### A comparison of net spin moment per atom, formation energy and volume per atom for crystals that contain gallium

The table below lists the net spin moment per atom, formation energy and volume per atom of 8 crystals that contain gallium, all of which were calculated with r2SCAN in the unnamed plane-wave code.

```
crystal    structure  net moment per atom (μB)  formation energy (eV/atom)  volume per atom (Å³)
Gd3GaO6           Cm                     2.100                       -3.14                15.018
GdGaO3          C2/m                     1.400                       -2.74                12.768
GdGa3O6         C2/m                     0.700                       -2.40                12.511
Ca2GaOsO6      Fm-3m                     0.300                       -2.21                11.509
GaCu4AsO8      I-4m2                     0.286                       -1.08                10.907
Ga2CoNi       P4/mmm                     0.148                       -0.27                11.791
Ga2Ni9Ge       P-3m1                     0.192                       -0.27                11.064
GaNi9Ge2       P-3m1                     0.123                       -0.26                11.040
```

Of all the crystals in the table, Gd3GaO6 has the largest net spin moment per atom at 2.100 μB, while GaNi9Ge2 has the smallest net spin moment per atom at 0.123 μB. The net spin moment per atom and the formation energy appear to be inversely linked, since a larger net spin moment per atom generally comes with a lower formation energy in this set. A mean net spin moment per atom of 1.400 μB is found for the 3 crystals that contain gadolinium, against 0.210 μB for all the others.